Table: mean nearest-neighbour distance, ionisation energy and band gap for single layers

In this table you will find 12 single layers. I computed their mean nearest-neighbour distance, ionisation energy and band gap with PBEsol+D3(BJ), running GPAW.

```
crystal,mean nearest-neighbour distance (Å),ionisation energy (eV),band gap (eV)
BeCl2,2.24,7.508,5.8
BiCl3,2.71,7.605,3.4
CdBr2,2.75,7.082,3.3
BiBr3,2.86,7.041,2.9
GaS,2.34,6.318,2.7
Al2NCl,1.94,5.360,2.4
CdI2,2.95,6.156,2.4
Ga2NCl,2.01,5.759,2.3
BP,1.85,5.153,0.9
BAs,1.94,4.960,0.7
Sn3Te2S4,2.62,5.840,0.7
BSb,2.13,4.556,0.3
```

The ionisation energy ranges from 4.556 eV for BSb up to 7.605 eV for BiCl3. On the whole, crystals with a higher ionisation energy also have a larger band gap, though the rule is not strict. I would point to Sn3Te2S4 and Al2NCl as a case that goes against this. Although Sn3Te2S4 has the higher ionisation energy (5.840 eV, compared with 5.360 eV), its band gap (0.7 eV) is smaller than that of Al2NCl (2.4 eV). The 3 crystals that contain boron have a mean ionisation energy of 4.890 eV, the others one of 6.519 eV.